### Table of band gaps for crystals of space group R32

For 6 crystals of space group R32, the band gaps were calculated with WC using FLEUR MaX-R8.1. The values are given below. Prior to these calculations, the geometries were relaxed using another method, PBE. No calculation is needed for the mean atomic mass, which is fixed by the formula of each crystal.

```
crystal,mean atomic mass (u),band gap (eV)
LaLuAl2O6,46.4,4.828
LaAl2BiO6,49.8,2.597
ZrCdO3,50.3,2.279
AlInO3,38.0,2.239
V3S2,43.4,0.000
Mn2FeTe3,91.4,0.000
```

When only the 3 crystals that contain aluminium are considered, the mean band gap is 3.221 eV. The rest average 0.760 eV. Within this table, band gap cannot be predicted from mean atomic mass in any evident way.